Calculations with PET-OMat-S+D3(BJ) in UPET gave the volume per atom and density of the 10 crystals of space group Cm that contain oxygen shown below. The mean atomic mass is not a computed result. It follows from the chemical formula.

| crystal | volume per atom (Å³) | density (g/cm³) | mean atomic mass (u) |
|---|---|---|---|
| Zn2SO | 15.410 | 4.82 | 45 |
| ZrSn3O8 | 14.537 | 5.48 | 48 |
| ZnCdO2 | 14.235 | 6.12 | 52 |
| KPH2SO3 | 14.124 | 2.24 | 19 |
| Na3Cu5O4 | 13.549 | 4.60 | 38 |
| GaInO3 | 12.368 | 6.24 | 47 |
| HfTi3O8 | 12.136 | 5.13 | 38 |
| Lu2AlGaO6 | 11.698 | 7.70 | 54 |
| MgGeO3 | 10.930 | 4.40 | 29 |
| AlGaO3 | 10.115 | 4.75 | 29 |

The density ranges from 2.24 g/cm³ for KPH2SO3 to 7.70 g/cm³ for Lu2AlGaO6. The mean atomic mass and the density broadly increase together across the table. The trend does not hold for Zn2SO against HfTi3O8. Although Zn2SO has a higher mean atomic mass, 45 u compared with 38 u, its density of 4.82 g/cm³ is lower than the 5.13 g/cm³ of HfTi3O8. Zn2SO is less dense than HfTi3O8 even though its atoms are heavier. The reason is the volume per atom: 15.410 Å³ for Zn2SO against 12.136 Å³ for HfTi3O8. Density equals the mean atomic mass divided by this volume. Averaged over the 3 crystals that contain gallium, the density is 6.23 g/cm³. The remaining crystals average 4.68 g/cm³.